### Computed change in volume per atom and gap between filled and empty levels of point defects in crystals that contain bismuth

Listed are 13 point defects in crystals that contain bismuth with their change in volume per atom and gap between filled and empty levels, all calculated with r2SCAN as implemented in the unnamed code.

```
crystal    crystal structure                      defect  change in volume (%)  gap between filled and empty levels (eV)
MoBi6O12                 R-3                     4.17% S                  6.38                                       2.1
Bi2SeO2               I4/mmm  Pd-doped, cell of 25 atoms                  4.06                                       0.0
Y3BiO3                  C2/m   S-doped, cell of 28 atoms                  3.20                                       0.5
InAg2BiS4             Pmn2_1  Hg-doped, cell of 32 atoms                  1.12                                       0.0
NaBiS2                  R-3m  Se-doped, cell of 28 atoms                  0.88                                       1.8
BaAgBi              P6_3/mmc  Rb-doped, cell of 24 atoms                  0.88                                       0.0
MnBi2Se4                C2/m  Sb-doped, cell of 28 atoms                  0.13                                       1.0
AlInBiAs                 R3m  Ge-doped, cell of 28 atoms                  0.06                                       0.0
Bi2TeO2               I4/mmm                      10% Sb                 -0.06                                       0.3
Li2NbBiO6                R-3                      25% Sn                 -0.58                                       0.0
Bi2S3O12                C2/c  Ge-doped, cell of 34 atoms                 -0.86                                       1.3
Pt2Bi2O7               Fd-3m  Al-doped, cell of 44 atoms                 -1.45                                       0.0
BaBiO3                  C2/m                    12.5% As                 -2.61                                       0.4
```

The table gives no sign of a systematic relation between change in volume per atom and gap between filled and empty levels. The changes in volume per atom span -2.61 % (BaBiO3 with 12.5% As) to 6.38 % (MoBi6O12 with 4.17% S).